# Calculated density of states near the Fermi level and work function of films that contain platinum

The table below lists the density of states near the Fermi level and work function of 9 films that contain platinum, calculated with r2SCAN in VASP. Before these calculations, all structures were relaxed with PBE.

| crystal | crystal structure | film | DOS within 0.2 eV of the Fermi level (states/eV per atom) | work function (eV) |
|---|---|---|---|---|
| Pt2Ge(10-10) | P-62m | 11.8 Å | 0.299 | 5.114 |
| Ni2PtSi6(11-20) | P-3m1 | 3.9 Å | 0.335 | 4.601 |
| Cu4Pt(001) | Immm | 6.6 Å | 0.427 | 4.423 |
| PtSn4(001) | Ccce | 6.5 Å | 0.477 | 4.327 |
| TiPtSi2(010) | – | 9 Å, Si at the surface | 0.491 | 4.844 |
| NbAl3Pt2(110) | Pmc2_1 | 11.2 Å | 0.493 | 4.534 |
| HgPtPb4(100) | I422 | 11.3 Å | 0.509 | 3.914 |
| CuPt(10-10) | R-3m | 4.7 Å | 0.832 | 5.298 |
| NiCu2Pt(010) | C2/m | 6.7 Å | 0.934 | 4.498 |

Among these crystals, NiCu2Pt(010) has the highest density of states near the Fermi level, at 0.934 states/eV per atom, and Pt2Ge(10-10) the lowest, at 0.299 states/eV per atom. Within this set, the work function does not follow the density of states near the Fermi level in any clear way. A mean density of states near the Fermi level of 0.731 states/eV per atom is found for the 3 crystals that contain copper, compared with 0.434 states/eV per atom for the rest.